Maximum atomic spin moment and change in volume per atom of point defects in crystals that contain cobalt

Calculated values, PBEsol in VASP: maximum atomic spin moment and change in volume per atom for 11 point defects in crystals that contain cobalt, one row per crystal.

| crystal | crystal structure | defect | max. spin moment of an atom (μB) | change in volume (%) |
|---|---|---|---|---|
| CoNiCu | P3m1 | 25% Mn | 3.18 | 0.987 |
| Al2CoCu | P4/mmm | 25% Mn | 3.12 | −0.454 |
| Fe9Co7 | Pm-3m | 11.1% Ru | 2.74 | 2.155 |
| CoNi | P4/mmm | 6.25% Fe | 2.50 | 0.369 |
| Co3Rh3Ru2 | P3m1 | 16.7% Zn | 1.78 | −0.491 |
| CoNi2Cu3 | P3m1 | 25% Ga | 1.62 | 3.766 |
| YCo5 | P6/mmm | 3.33% Cu | 1.46 | 0.213 |
| Al3CoNiIr | P4mm | 8.33% Ge | 0.49 | 0.289 |
| Co2Mo | I4_1/amd | Ta-doped, −1.2% biaxial strain in the (001) plane, cell of 24 atoms | 0.43 | 0.431 |
| CoNi3B2 | Fmm2 | 16.7% Cu | 0.38 | 1.051 |
| AlCoCu2 | P4mm | Pt-doped, cell of 32 atoms | 0.23 | 1.292 |

The maximum atomic spin moment of CoNiCu with 25% Mn, 3.18 μB, is the largest maximum atomic spin moment here, while that of Pt-doped AlCoCu2, 0.23 μB, is the smallest maximum atomic spin moment. Sorting by the change in volume per atom does not bring the maximum atomic spin moment into any recognisable order.